### Calculated net spin moments per atom of crystals that contain phosphorus

The following net spin moments per atom of 11 crystals that contain phosphorus come from calculations I ran in VASP with r2SCAN+rVV10. I took the structures from an earlier relaxation at the PBEsol level. The mean atomic mass needs no calculation. I derived it from the formula of each crystal.

| crystal | structure | net moment per atom (μB) | mean atomic mass (u) |
|---|---|---|---|
| Li2FeP2S6 | P312 | 0.36 | 29 |
| ErScP2O8 | I-4m2 | 0.25 | 34 |
| BaMoP2O8 | C2/m | 0.17 | 35 |
| Mn2PCl | Cm | 0.00 | 44 |
| MnCoP | Pnma | 1.03 | 48 |
| GaFe2P | P2_1 | 0.67 | 53 |
| Li2FeP2Se6 | P312 | 0.36 | 55 |
| TiNb2MnP2 | Pmn2_1 | 0.39 | 58 |
| MnMoAsP | P3m1 | 0.60 | 64 |
| MnWAsP | P3m1 | 0.60 | 86 |
| GdP | rock salt | 3.50 | 94 |

- On the whole, the net spin moment per atom rises with the mean atomic mass, though not for every pair.
- Mn2PCl and Li2FeP2S6 go against this: Mn2PCl has the higher mean atomic mass of the two (44 u against 29 u), yet its net spin moment per atom is smaller (0.00 μB against 0.36 μB).
- There is a further exception in my results. For TiNb2MnP2 I obtain a mean atomic mass of 58 u and a net spin moment per atom of 0.39 μB, whereas for MnCoP the values are 48 u and 1.03 μB. So TiNb2MnP2 has the higher mean atomic mass, yet its net spin moment per atom is smaller than that of MnCoP.